Here are the calculated longitudinal speed of sound, elastic constant C13, volume per atom and formation energy of 11 crystals of two elements. Method: PET-OMat-S, run in UPET 0.3.1.

```
crystal  structure  longitudinal speed of sound (km/s)  C13 (GPa)  volume per atom (Å³)  formation energy (eV/atom)
TaTe4       P4/mcc                                2.42        6.8                29.989                      -0.273
Si3Sb4        P31c                                3.50       23.6                30.199                       0.300
Ga3Ge2      P4/mbm                                3.56       39.4                20.099                       0.165
Al3Co2        R-3m                                6.34       65.7                13.116                      -0.229
FeSi2       P4/mmm                                8.08       83.4                12.517                      -0.386
FeNi2       I4/mmm                                5.63      130.2                11.026                      -0.052
TaAs       WC type                                5.01      137.0                17.626                      -0.514
FeRu3     P6_3/mmc                                6.43      153.0                12.926                       0.057
TaN        WC type                                6.54      154.1                10.960                      -1.195
CuIr        P4/mmm                                4.38      187.3                13.362                       0.267
WN         WC type                                5.92      266.6                10.363                      -0.209
```

The highest elastic constant C13 is found for WN (266.6 GPa), the lowest elastic constant C13 for TaTe4 (6.8 GPa). A higher elastic constant C13 tends to go with a smaller volume per atom. CuIr and FeNi2 break the trend. With 187.3 GPa, the elastic constant C13 of CuIr is higher than the 130.2 GPa of FeNi2. The volume per atom of CuIr is larger, though: 13.362 Å³ against 11.026 Å³.